The table below lists the Poisson's ratio and minimum optical phonon frequency of 16 crystals that contain gallium. All values were calculated with rVV10 in the unnamed plane-wave code.

```
crystal    structure  Poisson's ratio  min. optical phonon at Γ (cm⁻¹)
Ga2Fe2O5       P-3m1            0.314                               66
GaSe             R3m            0.261                               54
Ga4Te3Se          Pm            0.265                               45
Ga4BiSb3        I4mm            0.372                               42
GaAsP2Te6         R3            0.308                               41
GaInSeS2      Cmc2_1            0.288                               36
MgGa2Se4        R-3m            0.292                               34
Ga3InS4         P3m1            0.258                               23
GaInS2        P6_3mc            0.275                               21
Ga4TeSeS2       P3m1            0.264                               20
Ga3InSe4        P3m1            0.265                               20
Ga3InTe4        P3m1            0.262                               19
GaInSeS        P-6m2            0.280                               19
GaInSe2       P6_3mc            0.284                               17
Ga2Te2Se        R-3m            0.389                              -87
GaBP2          P-6m2            0.293                             -202
```

The minimum optical phonon frequency runs from -202 cm⁻¹ for GaBP2 up to 66 cm⁻¹ for Ga2Fe2O5. In this table, the Poisson's ratio and the minimum optical phonon frequency are not related in any clear way. Look at the series Ga3InS4 23 cm⁻¹, Ga3InSe4 20 cm⁻¹, Ga3InTe4 19 cm⁻¹. Only one element is swapped, each time for the next one down its group, and the minimum optical phonon frequency goes down every time. Here is how to read a negative phonon frequency in this table: it is an imaginary frequency written with a minus sign. A structure with such a frequency is not stable in this form.